The values below are calculated with MACE-MPA-0 in MACE and cover the formation energy, maximum zone-centre phonon frequency without LO shift, mean nearest-neighbour distance and density of 9 crystals of space group Cm that contain selenium.

| crystal | formation energy (eV/atom) | max. phonon at Γ, no LO shift (cm⁻¹) | mean nearest-neighbour distance (Å) | density (g/cm³) |
|---|---|---|---|---|
| Hg2SeS | -0.1707 | 244.2 | 2.63 | 7.317 |
| MnHg5Te4Se2 | -0.2176 | 185.2 | 2.73 | 7.018 |
| InCoAgSe3 | -0.2574 | 215.3 | 2.46 | 5.585 |
| ZrHf2SiSe8 | -0.9016 | 277.7 | 2.55 | 5.554 |
| In4Se2SBr | -0.4516 | 270.3 | 2.80 | 4.918 |
| MgZn5Se6 | -0.8066 | 281.9 | 2.50 | 4.687 |
| MgZn2CdSe4 | -0.8206 | 266.7 | 2.53 | 4.625 |
| Al2GaInSe6 | -0.6490 | 386.0 | 2.46 | 4.451 |
| Mg5MnTe4Se2 | -0.8936 | 256.3 | 2.66 | 3.685 |

With 7.317 g/cm³, Hg2SeS tops the table in density, and Mg5MnTe4Se2 comes last with 3.685 g/cm³. Crystals with a higher density tend to have a higher formation energy as well, although the trend is not strict. Compared with Al2GaInSe6, ZrHf2SiSe8 has a higher density (5.554 g/cm³ against 4.451 g/cm³) but a lower formation energy (-0.9016 eV/atom against -0.6490 eV/atom), contrary to the trend. Although the density of InCoAgSe3 (5.585 g/cm³) is close to that of ZrHf2SiSe8 (5.554 g/cm³), the two differ clearly in formation energy, with -0.2574 eV/atom and -0.9016 eV/atom.